Listed below are the band gaps of 11 crystals of space group Pm that contain oxygen, as calculated with PBEsol using GPAW. The mean atomic mass depends only on the chemical formula and is therefore not a result of the calculations.

| crystal | band gap (eV) | mean atomic mass (u) |
|---|---|---|
| MgCd3O4 | 0.3 | 53 |
| Ta3SbO10 | 1.7 | 59 |
| Na2TeH2O | 1.4 | 32 |
| VSbO5 | 0.6 | 36 |
| Ti2TaNbO8 | 0.0 | 41 |
| ZrSnPb2O6 | 2.4 | 72 |
| AlGa2InO6 | 1.8 | 38 |
| ZrTiSi2O8 | 4.2 | 27 |
| Mg2CdCuO4 | 0.0 | 36 |
| Si2SnCO8 | 0.0 | 26 |
| Ba2Sc4ZrNbO12 | 0.0 | 42 |

The 3 crystals that contain zirconium have a mean band gap of 2.2 eV, whereas the mean for the remaining crystals is 0.7 eV. When the crystals are compared by mean atomic mass, no consistent trend in the band gap is observed.